Values of Young's modulus, lattice parameter a, elastic constant C44 and transverse speed of sound for crystals of space group I-42d that contain arsenic

The table below holds the Young's modulus, lattice parameter a, elastic constant C44 and transverse speed of sound of 11 crystals of space group I-42d that contain arsenic. All values were calculated with r2SCAN in GPAW.

```
crystal,Young's modulus (GPa),a (Å),C44 (GPa),transverse speed of sound (km/s)
CdSnAs2,66.90,6.137,35.1,2.15
MgGeAs2,75.96,5.964,42.0,2.66
CdGeAs2,79.99,5.974,42.1,2.38
MgSiAs2,83.22,5.921,47.4,2.99
ZnSnAs2,91.28,5.855,47.5,2.57
GaInAs2,93.45,5.901,48.0,2.61
ZnGeAs2,110.71,5.667,57.8,2.90
GaAlAs2,114.28,5.681,58.6,3.20
ZnSiAs2,121.88,5.602,64.1,3.23
BeGeAs2,139.73,5.406,70.4,3.46
BeSiAs2,152.27,5.343,77.3,3.94
```

At the extremes of lattice parameter a stand CdSnAs2 with 6.137 Å and BeSiAs2 with 5.343 Å. Crystals with a larger lattice parameter a tend to have a lower Young's modulus. The tendency does not hold for CdGeAs2 and MgGeAs2: the lattice parameter a of CdGeAs2 is larger (5.974 Å against 5.964 Å), but its Young's modulus, 79.99 GPa, is higher than that of MgGeAs2, 75.96 GPa. The lattice parameter a increases at each step of the series ZnSiAs2 5.602 Å, ZnGeAs2 5.667 Å, ZnSnAs2 5.855 Å, where a single element moves down its group.